Films that contain nitrogen: ionisation energy, mean nearest-neighbour distance, electron affinity and surface energy

Below are ionisation energy, mean nearest-neighbour distance, electron affinity and surface energy of 8 films that contain nitrogen. We calculated them with the unnamed plane-wave code at the r2SCAN+D3(BJ) level.

```
crystal           crystal structure    film  ionisation energy (eV)  mean nearest-neighbour distance (Å)  electron affinity (eV)  surface energy (J/m²)
MgZn2N2(11-20)                P-3m1   5.0 Å                     4.9                                 2.04                    4.83                  2.221
Mg3N2(11-20)                   R-3c   5.4 Å                     2.9                                 2.01                    2.35                  1.909
Al2InAsN2(11-20)               P3m1   7.0 Å                     4.8                                 1.98                    4.44                  0.820
MgMoN2(11-20)              P6_3/mmc   4.3 Å                     4.0                                 1.92                    3.82                  3.585
Ca2PN3(001)                    Cmce  11.2 Å                     4.3                                 1.87                    1.29                  1.527
MgGeN2(11-20)                  P3m1   6.5 Å                     5.2                                 1.84                    3.73                  1.481
ZnSiN2(11-20)                  P3m1   7.7 Å                     5.3                                 1.76                    3.84                  1.492
Si3N4(0001)                  P6_3/m   4.4 Å                     6.0                                 1.66                    4.30                  3.389
```

Where the mean nearest-neighbour distance is larger, the ionisation energy is usually lower. Compare MgZn2N2(11-20) (mean nearest-neighbour distance 2.04 Å, ionisation energy 4.9 eV) with MgMoN2(11-20) (mean nearest-neighbour distance 1.92 Å, ionisation energy 4.0 eV). Here the crystal with the larger mean nearest-neighbour distance has the higher ionisation energy. The ionisation energy ranges from 2.9 eV for Mg3N2(11-20) to 6.0 eV for Si3N4(0001). Averaged over the 4 crystals that contain magnesium, the ionisation energy is 4.2 eV. For the rest it is 5.1 eV.